Computed electron affinity, ionisation energy and minimum direct gap for films that contain selenium

For 14 films that contain selenium we calculated the electron affinity, ionisation energy and minimum direct gap with HSE06@PBE, using GPAW. The results are collected in the table below. Prior to these calculations, all structures were relaxed with PBEsol.

| crystal | crystal structure | film | electron affinity (eV) | ionisation energy (eV) | minimum direct gap (eV) |
|---|---|---|---|---|---|
| Ga2SeS(100) | Pmn2_1 | 5.6 Å | 4.97 | 6.0 | 0.98 |
| Hg3SeS2(110) | – | 12 Å, Se at the surface | 4.76 | 5.8 | 1.03 |
| Mg2PbSe3(001) | – | 9 Å, Mg at the surface | 4.44 | 5.3 | 1.46 |
| GePbSe2(110) | – | 9 Å, Ge at the surface | 4.41 | 5.5 | 1.13 |
| Ga2SeS2(010) | Cc | 9.8 Å | 4.15 | 6.7 | 2.52 |
| CdSe(10-10) | wurtzite | 7.5 Å | 4.11 | 6.2 | 2.12 |
| LiInSe2(110) | I-42d | 8.4 Å | 3.87 | 6.6 | 2.76 |
| BiSbSe3(010) | Cc | 11.2 Å | 3.82 | 5.3 | 1.54 |
| Ga2Se3(010) | Cc | 17.5 Å | 3.76 | 5.9 | 2.16 |
| Ga4TeSe5(010) | – | 12 Å, Te at the surface | 3.73 | 5.6 | 2.11 |
| ZnSe(110) | – | 12 Å, Se at the surface | 3.60 | 6.3 | 2.74 |
| MgZn3Se2S2(11-20) | P3m1 | 9.8 Å | 3.22 | 6.5 | 3.31 |
| MgSe(110) | zinc blende | 6.3 Å | 3.06 | 6.6 | 3.64 |
| BaSeO3(010) | P2_1/m | 11.3 Å | 2.21 | 7.1 | 4.92 |

A larger electron affinity is, on the whole, accompanied by a smaller minimum direct gap. Ga2SeS2(010) and BiSbSe3(010) depart from this pattern: with 4.15 eV against 3.82 eV, Ga2SeS2(010) has the larger electron affinity, yet its minimum direct gap of 2.52 eV is larger than the 1.54 eV found for BiSbSe3(010).

LiInSe2(110) and Ga4TeSe5(010) likewise run against the trend, since LiInSe2(110) has the larger electron affinity (3.87 eV against 3.73 eV) but a larger minimum direct gap (2.76 eV against 2.11 eV). Ga2SeS(100) shows the largest electron affinity (4.97 eV) and BaSeO3(010) the smallest (2.21 eV).